Calculations with PBEsol in VASP provide the Fermi velocity and density of states near the Fermi level of 8 crystals that contain silicon, which are given in the table below. Structural relaxation was carried out beforehand, with PBE. The mean atomic mass is not a result of the calculations. It follows directly from the chemical formula.

```
crystal  structure  mean Fermi velocity (×10⁵ m/s)  DOS within 0.2 eV of the Fermi level (states/eV per atom)  mean atomic mass (u)
SiC        WC type                          10.846                                                        0.3                    20
CoSi2     fluorite                           7.402                                                        0.3                    38
ZnSiAsP        R3m                           4.506                                                        0.3                    50
CdCo2Si     P4/mmm                           3.174                                                        0.6                    65
TiTaSi2       Cmmm                           4.610                                                        0.6                    71
ZrHfSi2       Cmmm                           4.361                                                        0.5                    81
SiGeSn2       P3m1                           4.268                                                        0.3                    85
HfTaSiC        R3m                           4.172                                                        0.6                   100
```

- The Fermi velocity and the mean atomic mass tend to move in opposite directions: where the Fermi velocity is higher, the mean atomic mass is usually lower.
- Compare ZrHfSi2 with CdCo2Si. The Fermi velocity is higher for ZrHfSi2 (4.361 ×10⁵ m/s, against 3.174 ×10⁵ m/s), while the mean atomic mass of ZrHfSi2 is higher (81 u, against 65 u).
- SiC shows the highest Fermi velocity in the table (10.846 ×10⁵ m/s), while the lowest belongs to CdCo2Si (3.174 ×10⁵ m/s).